Films with (0001) faces and their calculated work function and surface energy

Calculations with PBE in GPAW 26.7.0 have given us the work function and surface energy of 9 films with (0001) faces, which are set out in the table below.

```
crystal      crystal structure    film  work function (eV)  surface energy (J/m²)
Cs(0001)                   hcp  17.6 Å               2.072                   0.06
HfSn2(0001)             P6_222  12.8 Å               3.997                   1.18
Tl(0001)                   hcp   5.6 Å               3.683                   0.35
Sn3N4(0001)             P6_3/m   8.7 Å               5.717                   1.54
HfNi3(0001)           P6_3/mmc   8.6 Å               4.771                   2.04
Mn3Ge(0001)           P6_3/mmc   8.3 Å               4.567                   1.91
Ni(0001)                   hcp  18.4 Å               5.093                   1.85
Ni3Sn(0001)           P6_3/mmc   8.5 Å               4.737                   1.38
Ag3As(0001)           P6_3/mmc   4.8 Å               4.391                   0.58
```

The surface energy ranges from 0.06 J/m² for Cs(0001) up to 2.04 J/m² for HfNi3(0001). As the surface energy becomes higher, the work function generally becomes larger as well, though a few crystals may depart from this pattern.

Against this trend, HfNi3(0001) combines a higher surface energy than Sn3N4(0001) (2.04 J/m² versus 1.54 J/m²) with a work function that is smaller (4.771 eV versus 5.717 eV). If we group together the 3 crystals that contain nickel, their mean surface energy comes to 1.76 J/m², while the other crystals average 0.94 J/m².